Here 8 point defects in crystals that contain carbon are compared by their change in volume per atom and distance to the site's neighbours, each value calculated with AM05 as implemented in Quantum ESPRESSO.

```
crystal     crystal structure    defect  change in volume (%)  mean distance to neighbours (Å)
TaNbC2                  P-6m2     25% O                −0.734                            2.160
ZrNb3Si2C6               P3m1   16.7% N                −1.642                            1.794
Nb6C5                    C2/m     20% O                −0.531                            2.282
TaMo2C3                 P-6m2   16.7% S                 5.396                            2.470
Zr6CN5                  P-3m1     20% S                 7.438                            2.644
Ti2C                    Fd-3m     25% S                 6.067                            2.284
Si4Ge3C                 P-43m    25% Al                 1.371                            2.040
GeSn3C2                P6_3mc  16.7% Ga                −4.886                            2.148
```

If the rows are compared pairwise, the one with the larger distance to the site's neighbours usually also has the larger change in volume per atom. Compare TaNbC2 with 25% O with Si4Ge3C with 25% Al. With 2.160 Å against 2.040 Å, TaNbC2 with 25% O has the larger distance to the site's neighbours, and still its change in volume per atom is smaller: −0.734 % against 1.371 %. For Nb6C5 with 20% O the distance to the site's neighbours is 2.282 Å, for Ti2C with 25% S it is 2.284 Å, nearly equal. Their change in volume per atom, however, is −0.531 % and 6.067 % respectively. The change in volume per atom ranges from −4.886 % for GeSn3C2 with 16.7% Ga up to 7.438 % for Zr6CN5 with 20% S. Averaged over the 3 crystals that contain niobium, the change in volume per atom comes to −0.969 %, compared with 3.077 % for the rest.